Each row is one of 6 crystals that contain nitrogen, and the columns give its shear modulus, Poisson's ratio and mean nearest-neighbour distance as calculated with PET-MAD-S 1.6 using UPET.

```
crystal,structure,shear modulus (GPa),Poisson's ratio,mean nearest-neighbour distance (Å)
Ta2Nb3C2N3,Amm2,179.21,0.22,2.23
ScN,zinc blende,46.93,0.34,2.11
Sc2AlN3,P-3m1,163.79,0.20,2.15
Ta6C2N,P312,130.53,0.28,2.16
HfZnN2,R-3m,89.95,0.31,2.21
GaIn2N3,P3m1,64.06,0.31,2.05
```

The Poisson's ratio ranges from 0.20 for Sc2AlN3 up to 0.34 for ScN. Crystals with a higher Poisson's ratio mostly have a lower shear modulus. Sc2AlN3 and Ta2Nb3C2N3 break the rule: Ta2Nb3C2N3 has a higher Poisson's ratio (0.22 against 0.20) and still a higher shear modulus (179.21 GPa against 163.79 GPa).